Below are the density, band gap and mean nearest-neighbour distance of 13 crystals that contain sulfur, as calculated using PBE in Quantum ESPRESSO 7.5. The mean atomic mass is not a calculated result: it follows directly from the chemical formula.

\begin{tabular}{lrrrr}
\hline
crystal & mean atomic mass (u) & density (g/cm³) & band gap (eV) & mean nearest-neighbour distance (Å) \\
\hline
Mg2SeS (R3m) & 39.91 & 2.656 & 2.630 & 2.499 \\
SnS2O6 (Pa-3) & 30.98 & 3.467 & 1.944 & 1.623 \\
Cu3AsS4 (Pmn2\_1) & 49.23 & 4.367 & 0.000 & 2.288 \\
CaHfS3 (R32) & 62.95 & 4.413 & 1.759 & 2.601 \\
KOs2S6 (Fd-3m) & 67.99 & 4.691 & 0.000 & 2.470 \\
Cd12Te2Se9S (Cm) & 97.79 & 5.318 & 0.485 & 2.677 \\
CuRh2S4 (spinel) & 56.80 & 5.494 & 0.000 & 2.322 \\
La2SeS (P4/mmm) & 97.21 & 5.982 & 0.000 & 2.999 \\
W3SO12 (Pmmm) & 48.47 & 6.338 & 0.000 & 1.800 \\
Zn4Bi2S (P4/mmm) & 101.65 & 6.587 & 0.000 & 2.795 \\
CdPbTeS (P4/mmm) & 119.82 & 6.946 & 0.000 & 2.936 \\
SnPb4SeS4 (I4mm) & 115.47 & 6.971 & 0.387 & 2.880 \\
Hg2SeS (P3m1) & 128.05 & 7.368 & 0.000 & 2.629 \\
\hline
\end{tabular}

There is a general tendency for the mean atomic mass to be higher where the density is higher. W3SO12 and KOs2S6 are an exception: the density of W3SO12 is higher (6.338 g/cm³ against 4.691 g/cm³), but its mean atomic mass of 48.47 u is lower than that of KOs2S6 (67.99 u). Although the atoms of KOs2S6 are heavier than those of W3SO12, KOs2S6 is less dense. The reason is its larger volume per atom, 24.067 Å³ compared with 12.700 Å³.

These results say nothing about whether every crystal listed can be synthesised. Some are known only from calculation.